## Formation energy and Young's modulus for a set of crystals that contain strontium

Below are 15 crystals that contain strontium with their formation energy and Young's modulus, as calculated using MACE 0.3.16 with MACE-MPA-0.

| crystal | structure | formation energy (eV/atom) | Young's modulus (GPa) |
|---|---|---|---|
| Cs3Sr | Cu3Au type | 0.1359 | 4 |
| SrMnSi2 | I4/mmm | -0.2068 | 78 |
| BaSrSn | Imm2 | -0.4865 | 33 |
| Rb5Sr2As3 | I4/mmm | -0.5341 | 25 |
| SrCaZnN2 | Cmcm | -0.6569 | 91 |
| Sr4AuPt3As4 | P6_3/mmc | -1.0008 | 88 |
| Sr6Si2SO | C2/m | -1.1092 | 41 |
| SrPtTeO6 | P312 | -1.6137 | 107 |
| SrCa2Te3 | C2/m | -1.7046 | 55 |
| BaSrRu2O6 | Amm2 | -1.8192 | 167 |
| SrNb2SnO6 | P4/mmm | -2.4580 | 140 |
| SrMgO2 | P4/mmm | -2.5029 | 171 |
| BaSrTaSnO6 | P4/mmm | -2.6925 | 165 |
| SrTiAl2O6 | P4/mmm | -2.7473 | 263 |
| BaSrHfSnO6 | P4/nmm | -2.9285 | 226 |

Of all entries, Cs3Sr has the highest formation energy at 0.1359 eV/atom, while BaSrHfSnO6 has the lowest at -2.9285 eV/atom. As a general tendency, a higher formation energy goes with a lower Young's modulus in this table. One exception: SrCaZnN2 has the higher formation energy (-0.6569 eV/atom against -1.7046 eV/atom for SrCa2Te3), yet its Young's modulus (91 GPa) is higher than that of SrCa2Te3 (55 GPa). The 8 crystals that contain oxygen have a mean formation energy of -2.2339 eV/atom. The others average -0.6363 eV/atom.